Calculations with r2SCAN+D3(BJ) in GPAW 26.7.0 gave the band gap and mean nearest-neighbour distance of 9 crystals that contain selenium. The table shows the results.

| crystal | structure | band gap (eV) | mean nearest-neighbour distance (Å) |
|---|---|---|---|
| TaNbW2Se7S | Pm | 0.0 | 2.52 |
| Al2Ga2Se3S | P3m1 | 1.4 | 2.42 |
| HfSnSe2S2 | P-3m1 | 0.5 | 2.62 |
| TaWSe2S2 | Pm | 0.0 | 2.46 |
| TiTeSe2 | Pm | 0.0 | 2.56 |
| HgCdSe2 | P-4m2 | 0.2 | 2.65 |
| NbAlTe2Se2 | P-6m2 | 0.0 | 2.68 |
| Nb2TeSe2S | P3m1 | 0.0 | 2.59 |
| Hf3TiSe8 | P-3m1 | 0.4 | 2.62 |

In this set, the band gap does not follow the mean nearest-neighbour distance in any clear way. The mean nearest-neighbour distance is largest for NbAlTe2Se2, at 2.68 Å. It is smallest for Al2Ga2Se3S, at 2.42 Å.